Calculated elastic constant C12 and minimum direct gap of crystals that contain aluminium

Using SIESTA 5.4.2 at the RPBE level, we obtain the elastic constant C12 and minimum direct gap for 8 crystals that contain aluminium. The table below summarizes them.

```
crystal    structure  C12 (GPa)  minimum direct gap (eV)
Al2O3           R-3c     136.71                    5.711
ScAlO3           R3c     150.08                    4.726
Sc3AlO6           R3     142.15                    4.385
Ba2TaAlO6      Fm-3m     109.04                    3.540
AlGaInP3        P3m1      39.22                    1.039
AlSb        wurtzite      29.88                    1.036
Al2SbAs        P-4m2      18.48                    0.802
Al3SbAs2        P3m1      32.11                    0.647
```

The elastic constant C12 spans a range from 18.48 GPa for Al2SbAs to 150.08 GPa for ScAlO3. On the whole, the elastic constant C12 grows with the minimum direct gap, although the trend admits exceptions. One exception concerns Al2O3 and ScAlO3: Al2O3 has the larger minimum direct gap, 5.711 eV compared with 4.726 eV, but its elastic constant C12, 136.71 GPa, is lower than the 150.08 GPa of ScAlO3. The mean elastic constant C12 is 134.50 GPa among the 4 crystals that contain oxygen and 29.92 GPa among the others.